Computed values for crystals of space group P-3m1: Young's modulus and heat capacity at 300 K

I calculated the Young's modulus and heat capacity at 300 K of 14 crystals of space group P-3m1 with PBEsol, using VASP, and put the results in the table below. The average atomic mass is fixed by the formula, so it doesn't depend on the calculations.

| crystal | Young's modulus (GPa) | mean atomic mass (u) | isobaric heat capacity at 300 K (J/(K·mol of atoms)) |
|---|---|---|---|
| Cs2RbCl3 | 26.8 | 76.3 | 27.21 |
| Y3In2Ag | 64.5 | 100.7 | 25.42 |
| AlIn2As3 | 66.2 | 80.2 | 25.37 |
| Sc3Ag2Ir | 103.6 | 90.5 | 24.84 |
| Al2InNi3 | 161.2 | 57.5 | 23.76 |
| ScAl2Ni3 | 170.5 | 45.8 | 23.53 |
| Al3Cu2 | 130.3 | 41.6 | 23.34 |
| Al3NiRu2 | 299.8 | 57.0 | 22.33 |
| Be2AlRh3 | 296.3 | 59.0 | 21.71 |
| Rb2PtC2 | 46.7 | 78.0 | 21.23 |
| HfTaN2 | 509.7 | 96.9 | 20.47 |
| ZrTaN2 | 479.9 | 75.0 | 20.32 |
| YSc2N3 | 350.9 | 36.8 | 19.92 |
| TiTaN2 | 525.8 | 64.2 | 19.74 |

The Young's modulus and the heat capacity at 300 K run against each other fairly well: a higher Young's modulus mostly means a lower heat capacity at 300 K, with some exceptions. It doesn't hold for every pair. For Al2InNi3 I get a Young's modulus of 161.2 GPa and a heat capacity at 300 K of 23.76 J/(K·mol of atoms), for Rb2PtC2 a Young's modulus of 46.7 GPa and a heat capacity at 300 K of 21.23 J/(K·mol of atoms), so Al2InNi3 has the higher Young's modulus but its heat capacity at 300 K is higher. I get a mean heat capacity at 300 K of 20.11 J/(K·mol of atoms) for the 4 crystals that contain nitrogen and 23.87 J/(K·mol of atoms) for all others.